Calculated density of states near the Fermi level, shear modulus and Poisson's ratio of crystals that contain titanium

Calculations with PBEsol in the unnamed code give the density of states near the Fermi level, shear modulus and Poisson's ratio for each of the 9 crystals that contain titanium in the table.

```
crystal	DOS within 0.2 eV of the Fermi level (states/eV per atom)	shear modulus (GPa)	Poisson's ratio
TiTaAl5Mo (P4/mmm)	0.618	62.4	0.303
HfTiC (R3m)	0.573	82.0	0.259
TiTaAl5W (P4/mmm)	0.544	63.7	0.304
TiCoN2 (P3m1)	0.508	99.7	0.332
Ba2TiRuO6 (P4/mmm)	0.385	102.5	0.263
TiTa3Al2C2 (P3m1)	0.340	129.5	0.224
Ti2TaGe6 (C222)	0.337	110.2	0.191
Ti2SiC (Pmc2_1)	0.262	136.6	0.225
HfTiC2 (P4/mmm)	0.151	185.8	0.204
```

The highest shear modulus belongs to HfTiC2, at 185.8 GPa. The lowest shear modulus belongs to TiTaAl5Mo, at 62.4 GPa. On the whole, the shear modulus and the density of states near the Fermi level move in opposite directions: where the shear modulus is higher, the density of states near the Fermi level is mostly lower. The trend does not hold for HfTiC and TiTaAl5W. Although HfTiC has the higher shear modulus, 82.0 GPa compared with 63.7 GPa, its density of states near the Fermi level of 0.573 states/eV per atom is higher than that of TiTaAl5W, 0.544 states/eV per atom. These results do not tell us whether each crystal can actually be made. Some of them are known only from calculations.